Calculated band gaps of crystals of space group Amm2

The following 11 crystals of space group Amm2 are shown with band gaps. The calculations used revPBE and were run in Quantum ESPRESSO. Before these calculations, all crystal structures had been relaxed with PBE. The mean atomic mass is fixed by the formula. It is not an output of the calculations.

```
crystal,band gap (eV),mean atomic mass (u)
RuWO5,0.00,52.1
Ta2Au2P3Cl3,0.00,95.5
IrWO5,0.00,65.2
Ta2Ag2P3Cl3,0.00,77.7
Ba2NbInO6,1.86,57.8
TaPb2BiO6,2.01,90.0
NbInPb2O6,2.76,71.8
Sr2HfTiO6,2.81,49.8
ScTaPb2O6,2.98,73.6
BaHf2SnO6,3.55,70.9
BaHf2PbO6,3.70,79.8
```

The mean band gap is 3.35 eV for the 3 crystals that contain hafnium and 1.20 eV for the rest. In this table, the mean atomic mass does not clearly track the band gap.